Here we look at 16 crystals of three elements. Their elastic constant C33 and longitudinal speed of sound were calculated with HSE06, using VASP 6.6.1, and are given in the table.

\begin{tabular}{lrr}
\hline
crystal & C33 (GPa) & longitudinal speed of sound (km/s) \\
\hline
CdGeP2 (I-42d) & 102.4 & 5.3 \\
MgSnAs2 (I-42d) & 74.9 & 4.5 \\
NaBeBi (P6\_3/mmc) & 34.4 & 3.4 \\
YBiO3 (P-3m1) & 171.9 & 4.9 \\
LaAlO3 (R-3c) & 419.0 & 7.2 \\
MgPbP2 (I-42d) & 79.9 & 4.4 \\
B2AsN (P-4m2) & 456.4 & 9.8 \\
GaCuSe2 (I-42d) & 93.5 & 4.4 \\
AlCuSe2 (I-42d) & 93.9 & 4.8 \\
AgGaS2 (P3m1) & 176.0 & 4.4 \\
ZrSiS4 (I4\_1/amd) & 238.7 & 6.7 \\
Cd2SeS (I-42d) & 69.0 & 3.9 \\
CuScO2 (R-3m) & 383.6 & 6.8 \\
AlAgTe2 (I-42d) & 58.9 & 3.6 \\
ScInS2 (R-3m) & 106.7 & 4.7 \\
AlAgS2 (P3m1) & 182.3 & 5.3 \\
\hline
\end{tabular}

The highest elastic constant C33 we found belongs to B2AsN, at 456.4 GPa. The lowest belongs to NaBeBi, at 34.4 GPa. When we compare the elastic constant C33 with the longitudinal speed of sound, we see that a higher elastic constant C33 usually comes with a higher longitudinal speed of sound. One case that goes against this is AgGaS2 compared with AlCuSe2. With an elastic constant C33 of 176.0 GPa against 93.9 GPa, AgGaS2 has the higher elastic constant C33, but its longitudinal speed of sound of 4.4 km/s is lower than the 4.8 km/s of AlCuSe2. For the 3 crystals in the table that contain oxygen, the mean elastic constant C33 comes to 324.8 GPa. For all the others it is 135.9 GPa.